### The bulk modulus and Debye temperature of crystals of space group Fmm2

For 15 crystals of space group Fmm2, we calculated the bulk modulus and Debye temperature with PET-MAD-S 1.6, using UPET 0.3.1, and gathered the results in the table. These calculations say nothing about whether each crystal can be made in practice. Some of them exist only on paper.

```
crystal       bulk modulus (GPa)  elastic Debye temperature (K)
ZnCd3Te2Se2                44.38                         187.40
Ag2HgSnTe2S2               45.21                         155.13
Ga2In2Sb3P                 49.61                         238.80
GaIn3Sb2As2                50.10                         225.52
GaIn3Sb2P2                 54.23                         247.73
Ga3InSb2P2                 57.66                         287.07
ZnCu2PbSe2S2               62.77                         239.41
TiZnCu2Se2S2               74.63                         252.57
Sc3AlGa4P8                 75.46                         320.09
ZrHfTa2Si2                150.38                         369.23
ZrTa2MoSi2                159.15                         395.19
ZrTa2NbSi2                160.15                         412.50
NbWMoSi6                  180.46                         636.57
W4Mo3                     209.76                         359.80
Ta2W2CN3                  283.19                         514.69
```

There is a clear tendency here for a higher Debye temperature to come with a higher bulk modulus. ZrTa2MoSi2 and W4Mo3 go against this trend. ZrTa2MoSi2 has the higher Debye temperature (395.19 K against 359.80 K), yet its bulk modulus is lower, at 159.15 GPa against 209.76 GPa. On average, the bulk modulus is 224.47 GPa for the 3 crystals that contain tungsten and 81.98 GPa for the others.